### Crystals of the CsCl type with their calculated lattice parameter a and Fermi velocity

Listed are 15 crystals of the CsCl type and their lattice parameter a and Fermi velocity. The calculations used optB86b-vdW and were carried out in VASP 6.6.1.

| crystal | a (Å) | mean Fermi velocity (×10⁵ m/s) |
|---|---|---|
| FePd | 3.020 | 2.748 |
| YMg | 3.770 | 2.925 |
| TiCo | 2.950 | 3.176 |
| MnMo | 2.970 | 3.356 |
| TaRu | 3.156 | 3.408 |
| ScAg | 3.401 | 4.299 |
| BePd | 2.818 | 6.050 |
| CaPd | 3.490 | 6.369 |
| NiSi | 2.827 | 6.818 |
| LiPd | 2.964 | 7.483 |
| MgPd | 3.157 | 7.970 |
| LiAg | 3.138 | 9.237 |
| LiPt | 2.933 | 10.009 |
| MgAg | 3.299 | 12.715 |
| ZnAu | 3.160 | 15.318 |

Knowing the Fermi velocity of a crystal here says little about its lattice parameter a. The Fermi velocity ranges from 2.748 ×10⁵ m/s for FePd to 15.318 ×10⁵ m/s for ZnAu. In the series BePd 6.050 ×10⁵ m/s, MgPd 7.970 ×10⁵ m/s, CaPd 6.369 ×10⁵ m/s, one element moves down its group, but the Fermi velocity neither rises nor falls all the way.